Crystals that contain nitrogen: effective electron mass and band gap

Given below are effective electron mass and band gap of 12 crystals that contain nitrogen, as calculated with vdW-DF-cx using SIESTA. The crystal structures had been relaxed with a different method, PBE, before these calculations. Mean atomic masses are taken from the formulas, not from the calculations.

| crystal | electron mass (mₑ) | mean atomic mass (u) | band gap (eV) |
|---|---|---|---|
| Sc2AlGaB2N6 (Cm) | 2.630 | 24.4 | 2.100 |
| Sc2Al2BN5 (R3m) | 1.795 | 22.5 | 2.116 |
| Sc3GaB2N6 (Cm) | 1.550 | 25.9 | 1.694 |
| Sc2Al2InN5 (Cm) | 0.542 | 32.9 | 1.613 |
| Zr3Ge3N8 (R-3m) | 0.522 | 43.1 | 1.099 |
| Zr3Si3N8 (R-3m) | 0.496 | 33.6 | 0.986 |
| Sc5AlN6 (P31m) | 0.464 | 28.0 | 0.728 |
| ScIn2N3 (Cc) | 0.271 | 52.8 | 1.290 |
| ZnSiN2 (R3m) | 0.211 | 30.4 | 0.683 |
| YGa3N4 (Pc) | 0.208 | 44.3 | 1.728 |
| Ga3AlN4 (Pc) | 0.196 | 36.5 | 2.284 |
| GaIn2BN4 (Pm) | 0.101 | 45.8 | 0.498 |

The largest effective electron mass is found for Sc2AlGaB2N6 (2.630 mₑ), the smallest for GaIn2BN4 (0.101 mₑ). Where the mean atomic mass is higher, the effective electron mass is usually smaller. Compare Zr3Ge3N8 (mean atomic mass 43.1 u, effective electron mass 0.522 mₑ) with ZnSiN2 (mean atomic mass 30.4 u, effective electron mass 0.211 mₑ). Zr3Ge3N8 has the higher mean atomic mass, yet the larger effective electron mass. The tendency is also broken by ScIn2N3 and Ga3AlN4. The mean atomic mass of ScIn2N3 is higher than that of Ga3AlN4 (52.8 u compared with 36.5 u), yet ScIn2N3 shows a larger effective electron mass (0.271 mₑ compared with 0.196 mₑ). A mean effective electron mass of 1.519 mₑ is found for the 4 crystals that contain boron, against 0.364 mₑ for the rest.